For 8 crystals of space group Fm-3m, formation energy, volume per atom and maximum atomic spin moment were calculated with PBE+U in VASP 6.6.1, and the table gives the results. Mean atomic mass needs no calculation and is derived from the formula.

```
crystal     formation energy (eV/atom)  volume per atom (Å³)  max. spin moment of an atom (μB)  mean atomic mass (u)
Gd6Ni16Ge7                       -0.52                  15.0                              6.95                    82
K2LiGdCl6                        -2.45                  28.5                              6.85                    46
NaTl2FeF6                        -2.54                  16.1                              4.42                    60
Ba2VMnO6                         -2.69                  12.9                              4.04                    48
Ba2ZrMnO6                        -3.10                  13.5                              3.09                    52
Ca2CrReO6                        -2.60                  11.9                              2.71                    41
Ba2NbNiO6                        -2.71                  13.7                              1.68                    52
Sr2LuVO6                         -3.23                  13.3                              0.00                    50
```

Gd6Ni16Ge7 has the largest maximum atomic spin moment in the table, 6.95 μB. The smallest belongs to Sr2LuVO6, with 0.00 μB. A higher formation energy tends to go with a larger maximum atomic spin moment, though not without exceptions. An exception is Ca2CrReO6. Its formation energy, -2.60 eV/atom, is higher than that of Ba2VMnO6, -2.69 eV/atom, but its maximum atomic spin moment, 2.71 μB, is smaller than the 4.04 μB of Ba2VMnO6.